**Calculated band gap and formation energy of crystals of space group P6_3mc**

We calculated the band gap and formation energy of 12 crystals of space group P6_3mc with r2SCAN, using GPAW 26.7.0, and list them in the following table. The mean atomic mass was obtained from the formula of each crystal, not calculated.

```
crystal	band gap (eV)	mean atomic mass (u)	formation energy (eV/atom)
Li6ZnS4	3.498	21.4	-1.3607
Na6ZnS4	2.733	30.1	-1.2615
CuSiSN	0.000	34.4	0.4953
K6ZnS4	2.405	38.9	-1.2996
Ti2AlMoC2	0.000	40.4	-0.7462
CdHClO	3.096	41.2	-1.2748
SiGe	0.594	50.4	0.0238
NaSnN	1.472	51.9	-0.1749
K2NaSb	0.752	55.7	-0.5158
HfC	1.083	95.3	-0.5856
CsTaSe3	0.272	110.2	-1.1842
ZrHfRe4	0.000	169.1	-0.4385
```

The formation energy is highest for CuSiSN, at 0.4953 eV/atom, and lowest for Li6ZnS4, at -1.3607 eV/atom. The band gap is usually smaller where the formation energy is higher. The trend does not hold for NaSnN and Ti2AlMoC2, among others: NaSnN has the higher formation energy of the two (-0.1749 eV/atom against -0.7462 eV/atom) but a larger band gap (1.472 eV against 0.000 eV). A further departure occurs for SiGe and ZrHfRe4: although SiGe has a higher formation energy (0.0238 eV/atom versus -0.4385 eV/atom), its band gap (0.594 eV) is larger than that of ZrHfRe4 (0.000 eV). For the 3 crystals that contain zinc, the mean formation energy comes to -1.3073 eV/atom. The other crystals average -0.4890 eV/atom.